## Crystals that contain nickel and their calculated mean nearest-neighbour distance, bulk modulus, formation energy and elastic constant C44

We have now completed HSE06 calculations in the unnamed plane-wave code for 12 crystals that contain nickel, and the table below gives the resulting mean nearest-neighbour distance, bulk modulus, formation energy and elastic constant C44 for each of them.

```
crystal	structure	mean nearest-neighbour distance (Å)	bulk modulus (GPa)	formation energy (eV/atom)	C44 (GPa)
Ni4W	I4/m	2.505	257	0.0579	148.3
CrNi4	I4/m	2.423	241	0.4477	141.8
NiPt2Sn	P4/mmm	2.765	212	-0.4634	83.0
GaNi5P	P4/mmm	2.295	203	-0.4832	107.3
Al2NiPt	Heusler	2.576	187	-0.9363	99.8
InNi2Au	P4/mmm	2.688	157	-0.1171	94.1
Al2CoNi	Heusler	2.491	152	-0.6967	125.9
NiAu2Sn	P4/mmm	2.789	137	0.0012	15.4
NiGe2	fluorite	2.459	121	-0.1543	38.5
Sr2NiCuP2	P-6m2	2.594	75	-0.9038	41.3
Sr2NiCuAs2	P-6m2	2.674	66	-0.8890	35.7
Sr2NiCuSb2	P-6m2	2.830	55	-0.7813	29.5
```

On the whole, crystals with a higher elastic constant C44 also tend to have a higher bulk modulus, although the trend is not without exceptions. The comparison between Al2CoNi and NiPt2Sn runs the other way. Although the elastic constant C44 of Al2CoNi is higher, at 125.9 GPa against 83.0 GPa, its bulk modulus is lower, at 152 GPa against 212 GPa. Sr2NiCuP2 and NiAu2Sn form a further exception: Sr2NiCuP2 has the higher elastic constant C44 of the two (41.3 GPa against 15.4 GPa), yet its bulk modulus of 75 GPa is lower than the 137 GPa of NiAu2Sn. The mean elastic constant C44 of the 3 crystals that contain copper is 35.5 GPa. The crystals that remain have a mean elastic constant C44 of 94.9 GPa.